## Electron affinity, band gap and ionisation energy of single layers

The table lists the electron affinity, band gap and ionisation energy of 6 single layers, calculated with LDA in GPAW. The structures are relaxed with PBEsol first and then used as they are.

```json
[
  {"crystal": "As2S3", "electron affinity (eV)": 3.7, "band gap (eV)": 2.023, "ionisation energy (eV)": 5.72},
  {"crystal": "MgCdICl3", "electron affinity (eV)": 3.7, "band gap (eV)": 3.372, "ionisation energy (eV)": 7.07},
  {"crystal": "MoS2", "electron affinity (eV)": 4.4, "band gap (eV)": 1.808, "ionisation energy (eV)": 6.23},
  {"crystal": "MoSe2", "electron affinity (eV)": 4.0, "band gap (eV)": 1.574, "ionisation energy (eV)": 5.57},
  {"crystal": "MgCdI3Cl", "electron affinity (eV)": 4.1, "band gap (eV)": 2.243, "ionisation energy (eV)": 6.34},
  {"crystal": "MoTe2", "electron affinity (eV)": 3.9, "band gap (eV)": 1.154, "ionisation energy (eV)": 5.07}
]
```

A larger band gap usually goes with a higher ionisation energy in this set. As2S3 and MoS2 go the other way. As2S3 has the larger band gap, 2.023 eV against 1.808 eV, and still its ionisation energy is lower, 5.72 eV against 6.23 eV.